# Table of maximum atomic spin moment and maximum gap near the Fermi level for point defects in crystals that contain oxygen

The following table holds results for 15 point defects in crystals that contain oxygen, namely their maximum atomic spin moment and maximum gap near the Fermi level. These were computed with PBEsol in Quantum ESPRESSO.

| crystal | crystal structure | defect | max. spin moment of an atom (μB) | max. gap near the Fermi level (eV) |
|---|---|---|---|---|
| Al2GaInO6 | R3 | 16.7% N | 0.54 | 2.0 |
| HfTiPb2O6 | Pmm2 | V-doped, cell of 40 atoms | 0.64 | 1.5 |
| TiMnO3 | R3c | Bi-doped, cell of 40 atoms | 3.79 | 0.6 |
| TiSiO4 | F-43m | 12.5% Ta | 0.10 | 4.0 |
| LaYAl2O6 | R32 | Sn-doped, cell of 40 atoms | 0.12 | 3.2 |
| Mg3Al2O6 | R3m | 5.56% N | 0.54 | 2.2 |
| V2CoO6 | C2/m | V vacancy, cell of 26 atoms | 2.42 | 0.2 |
| Mg2SiSnO6 | R3 | Cu-doped, cell of 40 atoms | 0.63 | 1.9 |
| MgAl2Ga2CdO8 | Imm2 | Mg-on-Al antisite, cell of 28 atoms | 0.13 | 2.9 |
| Y2Si2O7 | C2/m | Y interstitial, cell of 34 atoms | 0.07 | 3.9 |
| TiSiGe2N4O2 | P1 | 8.33% C | 0.38 | 1.5 |
| Li8HfO6 | R-3 | 16.7% N | 0.57 | 3.9 |
| NbVO5 | Cc | V vacancy, cell of 27 atoms | 1.22 | 0.9 |
| SrCu2O2 | I4_1/amd | 12.5% Co | 1.64 | 0.5 |
| Ba4Nb2O9 | P6_3/m | Zr-doped, cell of 30 atoms | 0.15 | 3.7 |

The maximum atomic spin moment mostly runs against the maximum gap near the Fermi level, so that a larger maximum gap near the Fermi level tends to come with a smaller maximum atomic spin moment. One exception is Li8HfO6 with 16.7% N compared with the Mg-on-Al antisite in MgAl2Ga2CdO8: its maximum gap near the Fermi level is larger, 3.9 eV against 2.9 eV, but its maximum atomic spin moment of 0.57 μB is larger than the 0.13 μB of the Mg-on-Al antisite in MgAl2Ga2CdO8.